For 10 films with (100) faces, the table gives the density of states near the Fermi level and work function as obtained from PBE calculations carried out with SIESTA. The atomic positions and cell shapes had already been relaxed with PBEsol before the present calculations.

```
crystal        crystal structure                    film  DOS within 0.2 eV of the Fermi level (states/eV per atom)  work function (eV)
Ni2Cu(100)                I4/mmm                   3.7 Å                                                       1.24               4.061
TaSiAs(100)               P4/nmm                   7.0 Å                                                       0.63               4.303
FeCo4(100)                  C2/m                  10.7 Å                                                       0.96               4.235
In2Hg(100)                I4/mmm                   8.6 Å                                                       0.42               3.643
ScTaB2(100)               Pmn2_1                   6.3 Å                                                       0.41               3.234
LuNi2B2C(100)             I4/mmm                   3.4 Å                                                       0.52               4.268
PdPtSiGe(100)             Pmn2_1                   3.6 Å                                                       0.58               4.737
WAs2(100)                   C2/m                   4.0 Å                                                       0.62               4.462
TaAlGa2(100)                   –  8 Å, Al at the surface                                                       0.49               4.224
Ni2SiGe(100)              Pmn2_1                  10.1 Å                                                       0.38               4.474
```

The work function does not follow the density of states near the Fermi level in any recognisable way here. The density of states near the Fermi level ranges from 0.38 states/eV per atom for Ni2SiGe(100) to 1.24 states/eV per atom for Ni2Cu(100).